# Crystals that contain nitrogen: mean nearest-neighbour distance and density

The table below lists the calculated mean nearest-neighbour distance and density of 11 crystals that contain nitrogen, obtained with PBEsol+D3 in SIESTA 5.4.2. Keep in mind that the mean atomic mass follows from the formula alone.

<table>
<tr><th>crystal</th><th>mean atomic mass (u)</th><th>mean nearest-neighbour distance (Å)</th><th>density (g/cm³)</th></tr>
<tr><td>Ca2AuN (Cmcm)</td><td>72.8</td><td>2.4821</td><td>6.420</td></tr>
<tr><td>AlIn5N6 (P3m1)</td><td>57.1</td><td>2.0919</td><td>6.411</td></tr>
<tr><td>GaInN2 (R3m)</td><td>53.1</td><td>1.9953</td><td>6.568</td></tr>
<tr><td>Ge3Sn3N8 (Pm)</td><td>49.0</td><td>1.9101</td><td>5.660</td></tr>
<tr><td>Al2GaIn3N6 (Cm)</td><td>46.0</td><td>1.9582</td><td>5.859</td></tr>
<tr><td>MgGa2GeN4 (Pmm2)</td><td>36.6</td><td>1.8925</td><td>5.200</td></tr>
<tr><td>GaAlN2 (P-4m2)</td><td>31.2</td><td>1.9050</td><td>4.762</td></tr>
<tr><td>Si4GeSnN8 (Pm)</td><td>29.7</td><td>1.7666</td><td>4.213</td></tr>
<tr><td>Si3Ge3N8 (Pm)</td><td>29.6</td><td>1.7666</td><td>4.286</td></tr>
<tr><td>AlBN2 (P-4m2)</td><td>16.5</td><td>1.6926</td><td>3.392</td></tr>
<tr><td>MgBe2N2 (P-3m1)</td><td>14.1</td><td>1.8455</td><td>3.106</td></tr>
</table>

Mean nearest-neighbour distance and mean atomic mass tend to move together here, a larger mean nearest-neighbour distance mostly coming with a higher mean atomic mass. Against the tendency, MgBe2N2 combines a larger mean nearest-neighbour distance than Si4GeSnN8 (1.8455 Å against 1.7666 Å) with a mean atomic mass that is lower (14.1 u against 29.7 u). Reading down the column, Ca2AuN has the largest mean nearest-neighbour distance, 2.4821 Å, and AlBN2 the smallest, 1.6926 Å.